Poisson's ratio, elastic constant C33 and elastic constant C44 of crystals of space group P3m1 that contain antimony

The table below lists the Poisson's ratio, elastic constant C33 and elastic constant C44 of 9 crystals of space group P3m1 that contain antimony. All values were calculated with PET-OMAD-S in UPET.

```
crystal	Poisson's ratio	C33 (GPa)	C44 (GPa)
AlIn3Sb4	0.2914	87	17.7
AlGaIn4Sb6	0.2896	87	18.4
Ga2InSb3	0.2810	88	19.6
InAlSb2	0.2933	90	19.8
Al2GaIn3Sb6	0.2859	86	20.4
Ga3SbPN	0.3517	152	28.1
GaAuPdSb	0.3973	171	33.3
Ga2BSbAs2	0.2522	156	37.3
InAuPdSb	0.3828	170	39.2
```

The elastic constant C33 ranges from 86 GPa for Al2GaIn3Sb6 to 171 GPa for GaAuPdSb. A higher elastic constant C33 mostly goes with a higher elastic constant C44 in this table, but not in every case.

Not all crystals follow the trend, as Ga2InSb3 and Al2GaIn3Sb6 show. The elastic constant C33 is higher for Ga2InSb3 (88 GPa versus 86 GPa), but the elastic constant C44 of Ga2InSb3, 19.6 GPa, is lower than that of Al2GaIn3Sb6, 20.4 GPa. The 4 crystals that contain aluminium have a mean elastic constant C33 of 88 GPa. For the others, a mean of 147 GPa is found.